For 11 crystals that contain sulfur, the table gives the volume per atom and minimum direct gap as calculated with r2SCAN. The calculations were run in VASP 6.6.1. The mean atomic mass is taken from the formula of each crystal and does not come from the calculations.

| crystal | structure | volume per atom (Å³) | mean atomic mass (u) | minimum direct gap (eV) |
|---|---|---|---|---|
| LiHS | Pmc2_1 | 15.575 | 13 | 4.0 |
| Rb2PbSeSO6 | R-3m | 18.329 | 53 | 3.7 |
| MgZn2S3 | R3m | 20.543 | 42 | 3.0 |
| SrS2 | I4/mcm | 24.059 | 51 | 2.4 |
| Na3SbS4 | I-43m | 22.985 | 40 | 2.4 |
| BaSnS2 | P2_1/c | 29.574 | 80 | 2.1 |
| TaNbS5 | P2_1/m | 28.958 | 62 | 1.2 |
| Sn2SeS3 | Imm2 | 24.550 | 69 | 1.0 |
| MgPb3S4 | R-3m | 24.327 | 97 | 1.0 |
| Pb2TeS | P4/nmm | 30.971 | 144 | 0.6 |
| In4TeSeS2 | Fmm2 | 28.779 | 91 | 0.2 |

Of the crystals in the table, Pb2TeS has the largest volume per atom, at 30.971 Å³, and LiHS has the smallest, at 15.575 Å³. As a general tendency, the volume per atom and the minimum direct gap move in opposite directions: crystals whose volume per atom is larger usually have a smaller minimum direct gap. This does not hold for BaSnS2 and Sn2SeS3. Although BaSnS2 has the larger volume per atom of the two (29.574 Å³ against 24.550 Å³), its minimum direct gap is larger, at 2.1 eV against 1.0 eV.